For 8 crystals that contain mercury, the volume per atom and density were calculated with PET-OMat-S using UPET, and the values are given below. The values of mean atomic mass were obtained from the formula, not from the calculations.

```
crystal         structure  volume per atom (Å³)  density (g/cm³)  mean atomic mass (u)
Zn2NiHg            P4/mmm                  15.9             10.2                 97.51
MgCdHg2Te3S          Pmm2                  33.0              6.0                119.09
MnHg            CsCl type                  18.5             11.5                127.76
LiNdHg2           Heusler                  24.1              9.5                138.09
MgHg2              I4/mmm                  22.9             10.3                141.83
YHg             CsCl type                  25.8              9.3                144.75
Hg3As2              Pn-3m                  28.4              8.8                150.32
HgPtSn       half-Heusler                  23.3             12.2                171.46
```

A tendency is seen for the volume per atom to fall as the density rises: a higher density mostly goes with a smaller volume per atom. One exception is given by HgPtSn, whose density (12.2 g/cm³) is higher than that of Zn2NiHg (10.2 g/cm³) while its volume per atom (23.3 Å³) is larger than that of Zn2NiHg (15.9 Å³). That HgPtSn is denser than Zn2NiHg despite its larger volume per atom follows from the masses of the atoms. On average they weigh 171.46 u in HgPtSn and 97.51 u in Zn2NiHg, and since density is mean atomic mass over volume per atom, the heavier atoms of HgPtSn decide the comparison. Of all entries, MgCdHg2Te3S has the largest volume per atom, at 33.0 Å³, while Zn2NiHg has the smallest, at 15.9 Å³.